**Formation energy and minimum optical phonon frequency for crystals that contain gold**

This table collects calculated formation energy and minimum optical phonon frequency for 15 crystals that contain gold, obtained with PET-OMAD-S as implemented in UPET. No calculation is needed for the mean atomic mass, which is determined by the formula.

```
crystal,formation energy (eV/atom),mean atomic mass (u),min. optical phonon at Γ (cm⁻¹)
Au6GeSn (Pmm2),-0.020,171.6,39.9
AuPdSb8 (C222),0.015,127.7,-27.1
Zr2Au (I4/mmm),-0.431,126.5,88.1
CuAu2PS4 (I-4),-0.095,77.1,-27.9
AlAuS2 (I-42d),-0.586,72.0,-41.1
AuCSN (R3m),0.464,63.8,-64.2
ScAlAu2 (Heusler),-0.734,116.5,67.7
Au3AsS4 (I-42m),0.119,99.3,-30.7
Y2AuP3 (P-6m2),-0.831,78.0,-31.9
InCuAu2Bi (P3m1),-0.007,156.3,47.8
In7Au4Sb (P-43m),-0.215,142.8,41.9
AgAu2Sn (Cmcm),-0.073,155.1,10.6
Ag3Au (Cu3Au type),-0.040,130.1,104.0
LuInAu2 (Heusler),-0.640,170.9,70.0
Cu2AuCl3 (P-3m1),-0.114,71.7,-63.5
```

The minimum optical phonon frequency ranges from -64.2 cm⁻¹ for AuCSN to 104.0 cm⁻¹ for Ag3Au. On the whole, the minimum optical phonon frequency follows the mean atomic mass, with a higher mean atomic mass usually accompanied by a higher minimum optical phonon frequency.

This does not hold for Au6GeSn and Zr2Au. The mean atomic mass of Au6GeSn is higher (171.6 u against 126.5 u), while its minimum optical phonon frequency is lower (39.9 cm⁻¹ against 88.1 cm⁻¹). AgAu2Sn and ScAlAu2 also depart from the tendency. The mean atomic mass of AgAu2Sn is higher (155.1 u versus 116.5 u), but its minimum optical phonon frequency of 10.6 cm⁻¹ is lower than the 67.7 cm⁻¹ of ScAlAu2. Although the mean atomic mass of AuPdSb8 (127.7 u) is close to that of Zr2Au (126.5 u), their minimum optical phonon frequency differs clearly, at -27.1 cm⁻¹ and 88.1 cm⁻¹. A mean minimum optical phonon frequency of -41.0 cm⁻¹ holds for the 4 crystals that contain sulfur, against 31.6 cm⁻¹ for all others. Frequencies printed as negative are imaginary. They indicate that the structure is not stable in the form listed here.